Computed density of states near the Fermi level and substitution energy for a set of aluminium-doped crystals that contain germanium

The table below collects the density of states near the Fermi level and substitution energy for 15 aluminium-doped crystals that contain germanium. Every value comes from a PBE calculation carried out in GPAW.

| crystal | crystal structure | defect | DOS within 0.4 eV of the Fermi level (states/eV per atom) | substitution energy (eV) |
|---|---|---|---|---|
| Ti9WGe6 | Amm2 | Al-doped, cell of 32 atoms | 0.810 | 0.9 |
| VGe3 | Pm-3n | Al-doped, cell of 32 atoms | 0.613 | −0.6 |
| Ge5Sn3 | R3 | Al-doped, cell of 32 atoms | 0.363 | 0.0 |
| NiPdSiGe | Pmn2_1 | Al-doped, cell of 32 atoms | 0.307 | −0.4 |
| Pt2Ge | P-62m | Al-doped, cell of 27 atoms | 0.272 | −1.2 |
| WSiGe | Pmmn | Al-doped, cell of 24 atoms | 0.225 | −0.6 |
| Si5Ge3C2 | R3m | Al-doped, cell of 30 atoms | 0.159 | 0.3 |
| Si4Ge3C | Amm2 | Al-doped, cell of 32 atoms | 0.149 | −1.0 |
| SiGe4C | P3m1 | Al-doped, cell of 24 atoms | 0.146 | 0.4 |
| CaBe2Ge2 | P4/nmm | Al-doped, cell of 30 atoms | 0.145 | 0.0 |
| SiGe | Iba2 | Al-doped, cell of 32 atoms | 0.143 | 0.1 |
| SiGe2Sn | Pm | Al-doped, cell of 24 atoms | 0.141 | 0.0 |
| Ge3Sn | P3m1 | Al-doped, cell of 36 atoms | 0.135 | 0.3 |
| Si6GeC | P3m1 | Al-doped, cell of 32 atoms | 0.133 | 0.5 |
| GeSn2C | Cm | Al-doped, cell of 36 atoms | 0.121 | −0.8 |

There is no evident connection between the substitution energy and the density of states near the Fermi level of the crystals listed here. Of all entries, Al-doped Ti9WGe6 has the highest substitution energy, at 0.9 eV, while Al-doped Pt2Ge has the lowest substitution energy, at −1.2 eV.

The defects considered here are neutral, with energies given for atoms exchanged with the pure elements.